**Calculated values of lattice parameter a, density, maximum zone-centre phonon frequency without LO shift and minimum optical phonon frequency, crystals of space group F-43m that contain oxygen**

Values of lattice parameter a, density, maximum zone-centre phonon frequency without LO shift and minimum optical phonon frequency were calculated for 10 crystals of space group F-43m that contain oxygen using PET-OMat-S in UPET and are tabulated here.

```
crystal     a (Å)  density (g/cm³)  max. phonon at Γ, no LO shift (cm⁻¹)  min. optical phonon at Γ (cm⁻¹)
MgAl4CoO8   8.175              3.9                                 738.3                            209.8
SrZrTiPbO6  8.132              6.5                                 805.3                           -132.1
SrCaHfAlO6  7.911              5.8                                 800.3                           -125.5
HfSiO4      8.243              3.2                                1060.8                             41.9
NaLiV4O8    8.575              3.8                                 636.8                           -824.9
SrCaTaRuO6  7.974              6.6                                 844.4                           -157.7
CaLaTlMoO6  8.342              6.6                                 794.2                           -234.5
SrCaHfRuO6  8.042              6.4                                 832.4                           -167.6
NaYCo4O8    8.432              5.3                                 731.1                            163.3
ZnCr4CoO8   8.484              5.0                                 647.2                            176.9
```

At 8.575 Å, the lattice parameter a of NaLiV4O8 is the largest in the set. The lattice parameter a of SrCaHfAlO6, 7.911 Å, is the smallest. The maximum zone-centre phonon frequency without LO shift mostly decreases as the lattice parameter a increases, with some exceptions. The tendency does not hold for HfSiO4 and SrCaHfAlO6. Although HfSiO4 has a larger lattice parameter a (8.243 Å against 7.911 Å), its maximum zone-centre phonon frequency without LO shift is higher (1060.8 cm⁻¹ against 800.3 cm⁻¹). Of the crystals listed, 4 contain strontium. Their mean lattice parameter a is 8.015 Å, while the others average 8.375 Å. Negative phonon frequencies in the table correspond to imaginary modes. They mark the structure as unstable in the form considered here.